Calculation of density and mean nearest-neighbour distance for crystals that contain tin

For 14 crystals that contain tin, the density and mean nearest-neighbour distance were calculated with SevenNet-l3i5 using SevenNet, and the values are given below. The mean atomic mass is included for reference and follows from the formula rather than from the calculations.

| crystal | structure | mean atomic mass (u) | density (g/cm³) | mean nearest-neighbour distance (Å) |
|---|---|---|---|---|
| Al2SnPbO6 | I-42m | 47.6 | 7.325 | 2.01 |
| Si3Sn | Fm-3m | 50.7 | 4.617 | 2.87 |
| Mg2SnO4 | spinel | 33.0 | 4.711 | 2.03 |
| SnSiO4 | P2_1/c | 35.1 | 5.759 | 1.83 |
| Si6SnC | P-42m | 37.4 | 3.263 | 2.14 |
| Mg2GeSnO6 | Pm | 33.6 | 4.750 | 1.93 |
| Ba2SrSn4PbO12 | I4/mmm | 61.8 | 7.161 | 2.24 |
| V3Sn | Pm-3n | 67.9 | 7.374 | 2.56 |
| Ti4GeSnO12 | C222 | 31.9 | 2.610 | 1.80 |
| LiAuSn | P6_3/mmc | 107.5 | 8.908 | 2.85 |
| SiSn | I-4m2 | 73.4 | 5.529 | 2.80 |
| GeSnO4 | P-4m2 | 42.6 | 6.300 | 1.94 |
| Zn2CdSnO4 | C2/m | 53.2 | 6.760 | 2.17 |
| AlSn2BiO6 | Fm-3m | 56.9 | 7.201 | 2.12 |

For Si3Sn a mean nearest-neighbour distance of 2.87 Å was obtained, the largest in the set, and for Ti4GeSnO12 one of 1.80 Å, the smallest. A tendency is seen for the mean nearest-neighbour distance to rise with the mean atomic mass: a higher mean atomic mass mostly goes with a larger mean nearest-neighbour distance. An exception is found in Ba2SrSn4PbO12 and Si3Sn: the mean atomic mass of Ba2SrSn4PbO12 is higher (61.8 u against 50.7 u), yet its mean nearest-neighbour distance is smaller (2.24 Å against 2.87 Å).